### Crystals of space group Amm2: band gaps

This table covers 11 crystals of space group Amm2. Listed are band gaps, calculated at the GLLB-SC level with GPAW 26.7.0. The calculations used structures previously relaxed with PBEsol. The mean atomic mass needs no calculation. It is fixed by the formula. Calculations like these say nothing about whether every crystal here can be made, and some are known only on paper.

| crystal | mean atomic mass (u) | band gap (eV) |
|---|---|---|
| TaPb2AsO6 | 76.6 | 1.98 |
| Si3PbC4 | 42.4 | 1.46 |
| GaIn3As2P2 | 78.2 | 0.63 |
| Si3SnC4 | 31.4 | 1.79 |
| SrTiO3 | 36.7 | 4.03 |
| Ga3AlAs4 | 67.0 | 1.23 |
| SiC | 20.0 | 0.79 |
| ZrTiPb2O6 | 64.9 | 4.46 |
| Ga4As3P | 66.8 | 1.42 |
| Al2GaInAs3P | 61.8 | 1.21 |
| Si3GeC4 | 25.6 | 2.48 |

Values of band gap range from 0.63 eV for GaIn3As2P2 to 4.46 eV for ZrTiPb2O6. No clear link between band gap and mean atomic mass appears in these data. In the series Si3GeC4 2.48 eV, Si3SnC4 1.79 eV, Si3PbC4 1.46 eV, only one element changes, and band gap decreases at every step.